I calculated the Fermi velocity, density of states near the Fermi level and net spin moment per atom of 21 crystals of two elements with r2SCAN, using VASP, and the table lists the results. Before these calculations I relaxed the crystal structures with a different method, PBEsol.

```
crystal,mean Fermi velocity (×10⁵ m/s),DOS within 0.2 eV of the Fermi level (states/eV per atom),net moment per atom (μB)
DyAs (rock salt),0.52,3.4,2.49
Fe3Co (Immm),5.49,0.3,2.43
MnFe3 (Cmmm),3.71,0.6,1.93
MnFe (P4/nmm),2.50,0.9,1.73
MnN (rock salt),6.50,0.5,1.67
Co3Ni (P-6m2),3.76,0.7,1.47
Co3Ir (Pmm2),3.42,0.8,1.45
Co3Ag (P-6m2),3.30,0.8,1.33
CoPt (CsCl type),4.60,0.8,1.21
MnSi (NiAs type),4.02,0.6,1.02
MnB (Cmcm),3.46,0.3,1.01
Ce3In (Cu3Au type),1.59,1.7,0.98
HfV (WC type),2.45,1.2,0.73
Ti3Ga (Fm-3m),2.87,0.8,0.57
NiPd (R-3m),4.83,0.6,0.56
CoSi2 (P6/mmm),3.12,1.0,0.49
CoAg3 (Pmm2),6.46,0.4,0.48
Mn3Al (I4/mmm),3.19,0.6,0.44
CrNi3 (P-6m2),2.84,1.2,0.43
VC (WC type),3.79,0.4,0.40
Al2Co (P-3m1),5.53,0.4,0.27
```

The net spin moment per atom ranges from 0.27 μB for Al2Co to 2.49 μB for DyAs. Between density of states near the Fermi level and net spin moment per atom there is no evident link in these data.